### Minimum direct gaps of crystals of space group Pna2_1

For this exercise I calculated the minimum direct gaps of 9 crystals of space group Pna2_1 with GLLB-SC, running GPAW, and collected the results in the table below. For the structures themselves I relied on a prior relaxation with PBEsol. Only the mean atomic mass is not a calculated result here. The formula determines it.

```
crystal  minimum direct gap (eV)  mean atomic mass (u)
MgGeAs2                    1.697                 61.69
ZnSnN2                     0.886                 53.03
MgSiAs2                    2.703                 50.56
ZnGeN2                     3.059                 41.51
NbAsO4                     4.883                 38.64
NaGaO2                     6.037                 31.18
ZnSiN2                     5.431                 30.37
LiGaO2                     6.059                 27.17
MgSiN2                     7.061                 20.10
```

- A larger minimum direct gap tends to come with a lower mean atomic mass here, although the pattern is not strict.
- Compare MgGeAs2 with ZnSnN2: with minimum direct gap values of 1.697 eV and 0.886 eV, the minimum direct gap of MgGeAs2 is larger. Its mean atomic mass, however, is higher, at 61.69 u against 53.03 u.
- Along ZnSiN2 5.431 eV, ZnGeN2 3.059 eV, ZnSnN2 0.886 eV only one element is replaced, each time by the next one down the same group, and the minimum direct gap goes down every time.
- Among the 3 crystals that contain oxygen, the minimum direct gap averages 5.660 eV. The remaining crystals average 3.473 eV.
- Of all entries, MgSiN2 has the largest minimum direct gap, at 7.061 eV, and ZnSnN2 the smallest, at 0.886 eV.